The table below lists the ionisation energy, band gap, surface energy and electron affinity of 15 films with (0001) faces that contain oxygen, calculated at the PBE level with VASP.

\begin{tabular}{lrrrrrr}
\hline
crystal & crystal structure & film & ionisation energy (eV) & band gap (eV) & surface energy (J/m²) & electron affinity (eV) \\
\hline
SiO2(0001) & P3\_221 & 11.0 Å & 8.36 & 3.644 & 2.2 & 4.7 \\
GeO2(0001) & P3\_121 & 11.5 Å & 8.31 & 3.270 & 0.4 & 5.0 \\
Sc2O3(0001) & R-3c & 9.4 Å & 8.02 & 4.138 & 1.2 & 3.9 \\
ZnSnO3(0001) & R-3 & 9.5 Å & 6.87 & 1.921 & 0.3 & 4.9 \\
LiTaO3(0001) & R-3 & 9.7 Å & 6.73 & 4.462 & 0.2 & 2.3 \\
Lu2O3(0001) & P-3m1 & 5.8 Å & 6.62 & 3.606 & 0.7 & 3.0 \\
Gd2O3(0001) & P-3m1 & 6.0 Å & 5.86 & 2.882 & 0.7 & 3.0 \\
AlGaO3(0001) & R-3 & 4.5 Å & 5.85 & 2.643 & 1.0 & 3.2 \\
MgGeO3(0001) & R-3 & 18.6 Å & 5.78 & 3.603 & 0.9 & 2.2 \\
In2O3(0001) & R-3c & 4.9 Å & 5.62 & 1.141 & 1.1 & 4.5 \\
MgO(0001) & P6\_3/mmc & 12.7 Å & 5.52 & 3.322 & 0.8 & 2.2 \\
Ni2O3(0001) & R-3c & 4.4 Å & 5.42 & 0.369 & 0.7 & 5.1 \\
TiNiO3(0001) & R-3 & 9.2 Å & 5.34 & 0.499 & 0.7 & 4.8 \\
Rh2O3(0001) & R-3c & 18.7 Å & 4.96 & 0.459 & 1.2 & 4.5 \\
MgTiO3(0001) & R-3 & 9.4 Å & 4.29 & 2.251 & 1.8 & 2.0 \\
\hline
\end{tabular}

Of all entries, SiO2(0001) shows the highest ionisation energy, 8.36 eV, and MgTiO3(0001) the lowest, 4.29 eV. Across the table, the band gap generally follows the ionisation energy: where the ionisation energy is higher, the band gap is usually larger too. Not all pairs follow the trend. For ZnSnO3(0001), the ionisation energy is higher than for MgGeO3(0001) (6.87 eV against 5.78 eV), while the band gap of ZnSnO3(0001) (1.921 eV) is smaller than that of MgGeO3(0001) (3.603 eV). Another case of this kind is GeO2(0001), whose ionisation energy of 8.31 eV exceeds the 6.73 eV of LiTaO3(0001), yet whose band gap of 3.270 eV is smaller than the corresponding 4.462 eV. The 3 crystals that contain magnesium have a mean ionisation energy of 5.20 eV, while the remaining ones average 6.50 eV. Although In2O3(0001) and MgO(0001) have nearly the same ionisation energy (5.62 eV and 5.52 eV), their band gaps differ clearly, at 1.141 eV and 3.322 eV.